Density, mean nearest-neighbour distance and formation energy of crystals that contain lead

This table holds calculated values for 17 crystals that contain lead. It gives their density, mean nearest-neighbour distance and formation energy. PET-OMat-S in UPET was used.

```
crystal        structure  density (g/cm³)  mean nearest-neighbour distance (Å)  formation energy (eV/atom)
Ba2PbAs2          Cmc2_1              6.0                                 3.05                       −0.83
ZnPb3Se3S            R3m              6.1                                 2.60                       −0.46
Pb3Te2Se           P-3m1              7.9                                 3.20                       −0.46
Sn2Pb4TeSeS4        Amm2              6.6                                 2.83                       −0.45
CdPbS2            I4/mcm              6.9                                 2.75                       −0.43
HgSnPb4S6          P-3m1              7.2                                 2.93                       −0.42
CdPb3Te4            Imma              7.6                                 3.13                       −0.37
YPb3          Cu3Au type             10.0                                 3.46                       −0.30
HgPbSe2            P-4m2              6.6                                 2.82                       −0.28
FePb2TeSe2          P3m1              7.8                                 2.91                       −0.23
Sn3PbSe8            Cmmm              5.6                                 2.72                       −0.09
Si2Ge3Sn6Pb           C2              5.4                                 2.67                        0.12
Ta6SnPb             Pm-3             15.4                                 2.74                        0.12
Ge5Sn2Pb             R3m              5.8                                 2.62                        0.13
SiGe4Sn2Pb            Pm              5.5                                 2.59                        0.14
Ge3Pb3C2             R3m              8.1                                 2.32                        0.58
TaGe2Pb2C           P3m1              8.9                                 2.50                        0.71
```

The formation energy is highest for TaGe2Pb2C (0.71 eV/atom) and lowest for Ba2PbAs2 (−0.83 eV/atom). The mean nearest-neighbour distance and the formation energy tend to move in opposite directions. A larger mean nearest-neighbour distance mostly goes with a lower formation energy.

Compare FePb2TeSe2 and ZnPb3Se3S. FePb2TeSe2 has a larger mean nearest-neighbour distance, 2.91 Å against 2.60 Å. Yet its formation energy is higher, −0.23 eV/atom against −0.46 eV/atom. Mean formation energy of the 5 crystals that contain germanium: 0.34 eV/atom. Mean formation energy of the others: −0.35 eV/atom.

Whether all of these crystals can be made is not settled by these calculations. Some are only on paper.